**Crystals that contain tin: calculated reflectance at 589 nm and formation energy**

The following table gives the reflectance at 589 nm and formation energy of 19 crystals that contain tin, as calculated with PBEsol in VASP. Unlike the other columns, the mean atomic mass was derived from the formula of each crystal rather than calculated.

```
crystal,structure,reflectance at 589 nm (%),mean atomic mass (u),formation energy (eV/atom)
Sn2PN3,P2_1,38.4,52,0.281
Au3Sn,Imm2,72.9,177,-0.047
CoNi6Sn,P4/mmm,67.1,66,-0.079
Cu2HgSnTe4,I-4,37.4,120,-0.117
ZnSnP2,I-42d,43.6,62,-0.183
Ag2HgSnSe2S2,Amm2,27.0,95,-0.216
CdSnSe,Cmme,67.8,103,-0.220
Cu2HgSnSe4,I-4,34.2,95,-0.255
Mg2SiSnAs4,I-4,43.1,62,-0.276
TiSnBr6,Fm-3m,45.5,81,-1.046
GeSnO3,cubic perovskite,26.5,48,-1.088
TiSnCl6,Fm-3m,25.3,47,-1.299
ZrGe2SnO6,P4/mmm,29.2,45,-1.617
Ca12SiSn3O4,Im-3m,41.9,46,-1.668
Mg4ZnSnO6,P-3m1,11.8,31,-2.204
TaAlSn2O6,Fm-3m,27.2,54,-2.233
SrCaSn2O6,P4/mmm,13.8,46,-2.248
BaSnO3,cubic perovskite,15.3,61,-2.311
Ti2SnPbO6,I4mm,26.3,52,-2.406
```

Of the crystals in the table, Au3Sn had the highest reflectance at 589 nm, at 72.9 %, and Mg4ZnSnO6 the lowest, at 11.8 %. The formation energy and the reflectance at 589 nm tended to rise together: where the formation energy was higher, the reflectance at 589 nm was usually higher as well.

A comparison of Sn2PN3 and CdSnSe gave a contrary result: Sn2PN3 had a higher formation energy (0.281 eV/atom, against -0.220 eV/atom for CdSnSe), but its reflectance at 589 nm was lower (38.4 %, against 67.8 %). Among the crystals in the table, 8 contain oxygen. Their mean reflectance at 589 nm was 24.0 %, while that of the others was 45.7 %. With values of formation energy of -0.216 eV/atom and -0.220 eV/atom, Ag2HgSnSe2S2 and CdSnSe were almost alike in this respect, yet their reflectance at 589 nm was clearly different: 27.0 % for Ag2HgSnSe2S2 and 67.8 % for CdSnSe.